Calculations with PBE in VASP were carried out for 12 point defects in crystals that contain aluminium, and the resulting distance to the site's neighbours and maximum atomic spin moment are collected below.

| crystal | crystal structure | defect | mean distance to neighbours (Å) | max. spin moment of an atom (μB) |
|---|---|---|---|---|
| AlGaB4N6 | P3m1 | 6.25% Si | 1.791 | 0.08 |
| AlCuO2 | P6_3/mmc | Hg-doped, cell of 32 atoms | 2.210 | 0.13 |
| GaAlN2 | P3m1 | Cd-doped, cell of 36 atoms | 2.191 | 0.13 |
| Al2SnPbO6 | R3 | 8.33% P | 2.473 | 0.29 |
| K8LiAlP4 | C2/m | 25% Ge | 2.549 | 0.31 |
| AlB2N3 | Imm2 | C-doped, cell of 30 atoms | 1.592 | 0.32 |
| AlCuSnO4 | Imma | 12.5% N | 1.892 | 0.34 |
| AlNiCuRu | F-43m | Ga-doped, cell of 32 atoms | 2.571 | 0.37 |
| Al2CoNi | P4/mmm | 25% Au | 2.643 | 0.64 |
| Mn4Al11 | P-1 | Cr-doped, cell of 30 atoms | 2.632 | 1.15 |
| AlNi | CsCl type | Cr-doped, cell of 32 atoms | 2.529 | 2.82 |
| AlCoIr2 | P-3m1 | Fe-doped, cell of 32 atoms | 2.695 | 2.84 |

The distance to the site's neighbours is largest for Fe-doped AlCoIr2, with 2.695 Å, and smallest for C-doped AlB2N3, with 1.592 Å. On the whole, the distance to the site's neighbours is larger where the maximum atomic spin moment is larger, although the tendency is not strict. The tendency does not hold for C-doped AlB2N3 compared with Hg-doped AlCuO2. With maximum atomic spin moment values of 0.32 μB and 0.13 μB, their distances to the site's neighbours are 1.592 Å and 2.210 Å, so the distance to the site's neighbours of C-doped AlB2N3 is smaller. For AlCuSnO4 with 12.5% N, a larger maximum atomic spin moment is obtained than for Al2SnPbO6 with 8.33% P (0.34 μB against 0.29 μB). Even so, the distance to the site's neighbours of AlCuSnO4 with 12.5% N (1.892 Å) is smaller than that of Al2SnPbO6 with 8.33% P (2.473 Å), so this pair runs counter to the tendency as well. The 3 crystals that contain nitrogen have a mean distance to the site's neighbours of 1.858 Å, the others one of 2.466 Å.